Maximum gap near the Fermi level, change in volume per atom and distance to the site's neighbours for a set of point defects in crystals that contain selenium

This table holds calculated maximum gap near the Fermi level, change in volume per atom and distance to the site's neighbours for 14 point defects in crystals that contain selenium. The calculations were done in VASP at the PBEsol level.

<table>
<tr><th>crystal</th><th>crystal structure</th><th>defect</th><th>max. gap near the Fermi level (eV)</th><th>change in volume (%)</th><th>mean distance to neighbours (Å)</th></tr>
<tr><td>Zn3SeS2</td><td>Imm2</td><td>Ga-doped, cell of 30 atoms</td><td>1.45</td><td>1.529</td><td>2.47</td></tr>
<tr><td>ZnCd7Se8</td><td>P3m1</td><td>Ag-doped, cell of 48 atoms</td><td>0.25</td><td>-0.496</td><td>2.57</td></tr>
<tr><td>ZnCdTeSe</td><td>Pmm2</td><td>12.5% Bi</td><td>0.31</td><td>1.580</td><td>2.73</td></tr>
<tr><td>RbAu3Se2</td><td>P-3m1</td><td>8.33% Sb</td><td>0.81</td><td>0.255</td><td>2.61</td></tr>
<tr><td>Mg3SeS2</td><td>P3m1</td><td>Br-doped, cell of 24 atoms</td><td>2.30</td><td>2.801</td><td>2.85</td></tr>
<tr><td>Cd2TeSe</td><td>R3m</td><td>25% P</td><td>0.23</td><td>-4.474</td><td>2.50</td></tr>
<tr><td>MgCdSeS</td><td>R3m</td><td>14.3% Br</td><td>1.51</td><td>2.276</td><td>2.81</td></tr>
<tr><td>Se</td><td>P3_121</td><td>S-doped, cell of 27 atoms</td><td>0.36</td><td>-0.155</td><td>2.28</td></tr>
<tr><td>Zn2SeS</td><td>P3m1</td><td>In-doped, cell of 36 atoms</td><td>1.27</td><td>2.392</td><td>2.62</td></tr>
<tr><td>La2SeO2</td><td>P-3m1</td><td>Sb-doped, cell of 30 atoms</td><td>1.25</td><td>1.767</td><td>3.21</td></tr>
<tr><td>Zn5SeS4</td><td>R3m</td><td>25% P</td><td>0.88</td><td>0.021</td><td>2.35</td></tr>
<tr><td>BeSe</td><td>zinc blende</td><td>As-doped, cell of 54 atoms</td><td>2.17</td><td>-0.020</td><td>2.21</td></tr>
<tr><td>In2CdSe4</td><td>P-42m</td><td>Cl-doped, cell of 28 atoms</td><td>0.78</td><td>1.498</td><td>2.70</td></tr>
<tr><td>Cd5Se4S</td><td>R3m</td><td>Ag-doped, cell of 30 atoms</td><td>0.23</td><td>-0.808</td><td>2.57</td></tr>
</table>

- The mean maximum gap near the Fermi level is 0.55 eV for the 6 crystals that contain cadmium and 1.31 eV for all others.
- In most cases, the crystals with a larger maximum gap near the Fermi level are also those with a larger change in volume per atom.
- One exception is As-doped BeSe. Its maximum gap near the Fermi level is larger than that of ZnCdTeSe with 12.5% Bi (2.17 eV against 0.31 eV), and still its change in volume per atom, at -0.020 %, is smaller than that of ZnCdTeSe with 12.5% Bi, at 1.580 %.